### Calculated minimum direct gaps for crystals that contain oxygen

For 16 crystals that contain oxygen the table gives minimum direct gaps. The numbers were calculated with DD-PBE0, run in VASP 6.6.1. The atoms sit where a prior PBEsol relaxation put them. No calculation is needed for the mean atomic mass, since the formula fixes it.

```
crystal    structure  mean atomic mass (u)  minimum direct gap (eV)
SiO2           I-42d                    20                    10.44
SiO2          P3_221                    20                    10.35
SiO2        P4_12_12                    20                    10.16
Si3GeO8         Cmmm                    24                     6.98
Si3SnO8         Cmmm                    28                     6.28
ZrSi3O8         Cmmm                    25                     5.47
Ba2TiSnO6      Fm-3m                    54                     4.85
SiO2        fluorite                    20                     4.12
Ba2BiAsO6      Fm-3m                    65                     4.11
TiSi3O8         Cmmm                    22                     4.03
Ba2ZrTiO6      Fm-3m                    51                     3.97
Ba2TiPbO6      Fm-3m                    63                     3.08
KTlO            C2/m                    86                     2.94
Ca2NiPtO6      P-3m1                    43                     2.71
Sr2NiPtO6      P-3m1                    53                     2.56
Ba2NiPtO6       P3m1                    62                     2.54
```

A larger minimum direct gap usually comes with a lower mean atomic mass here, with some exceptions. Ba2BiAsO6 breaks this: its minimum direct gap is larger than that of Ca2NiPtO6, 4.11 eV against 2.71 eV, yet its mean atomic mass is higher, 65 u against 43 u. The largest minimum direct gap belongs to SiO2 (I-42d), at 10.44 eV, and the smallest minimum direct gap to Ba2NiPtO6, at 2.54 eV. The minimum direct gap barely separates Ba2BiAsO6 (4.11 eV) from TiSi3O8 (4.03 eV). The mean atomic mass does: 65 u against 22 u.